### Crystals of space group Cm that contain silicon: calculated band gaps

We calculated band gaps for 8 crystals of space group Cm that contain silicon. The method was optB88-vdW, and the program was SIESTA. All structures come from an earlier relaxation with r2SCAN. Unlike the other columns, the mean atomic mass follows from the formula and was not calculated.

| crystal | band gap (eV) | mean atomic mass (u) |
|---|---|---|
| Si2Sn3 | 0.000 | 82 |
| HfIn2SiO7 | 2.726 | 50 |
| Hf6Co3NiSi6 | 0.000 | 92 |
| HfTiTa2Si8 | 0.000 | 68 |
| HfIn4Si2GeO14 | 2.391 | 45 |
| ZrSi2Ge4SnO16 | 1.949 | 34 |
| Hf6CoNi3Si6 | 0.000 | 92 |
| In2SiGeO7 | 2.407 | 40 |

Sorting by the mean atomic mass roughly sorts the crystals by the band gap in reverse. The tendency does not hold for HfIn2SiO7 and ZrSi2Ge4SnO16. HfIn2SiO7 has a higher mean atomic mass (50 u vs. 34 u). Its band gap is nonetheless larger (2.726 eV vs. 1.949 eV).